The table lists the density, mean nearest-neighbour distance and net spin moment per atom of 10 crystals of space group I4/mmm that contain oxygen, as calculated at the PBEsol level with VASP 6.6.1. Unlike the other quantities, the mean atomic mass follows from the composition alone and was not obtained from the calculations.

| crystal | density (g/cm³) | mean atomic mass (u) | mean nearest-neighbour distance (Å) | net moment per atom (μB) |
|---|---|---|---|---|
| Sm2TeO2 | 7.7 | 92.1 | 2.5092 | 2.0 |
| Gd2CuO4 | 8.4 | 63.1 | 2.1183 | 2.0 |
| Nd2MnO4 | 7.4 | 58.2 | 2.1322 | 1.3 |
| Sr3Cr2Br2O5 | 5.2 | 50.6 | 2.2857 | 0.5 |
| VO2 | 2.0 | 27.6 | 1.7620 | 0.3 |
| Ba4TiTa2FeO12 | 7.6 | 60.3 | 2.1328 | 0.2 |
| K3Mo2Br10O | 3.9 | 70.3 | 2.5871 | 0.2 |
| Ba2Ni2S2OF2 | 5.8 | 56.7 | 2.3681 | 0.1 |
| Sr4MgTi3O10 | 4.9 | 37.7 | 2.0991 | 0.0 |
| FeO | 6.2 | 35.9 | 2.0748 | 0.0 |

The largest mean nearest-neighbour distance in the table is found for K3Mo2Br10O (2.5871 Å), and the smallest for VO2 (1.7620 Å). A higher mean atomic mass is, in most cases, accompanied by a larger mean nearest-neighbour distance. Not every pair fits. For Gd2CuO4 the mean atomic mass is 63.1 u and the mean nearest-neighbour distance is 2.1183 Å. For Sr3Cr2Br2O5 they are 50.6 u and 2.2857 Å. The mean nearest-neighbour distance of Gd2CuO4 is smaller, although its mean atomic mass is higher.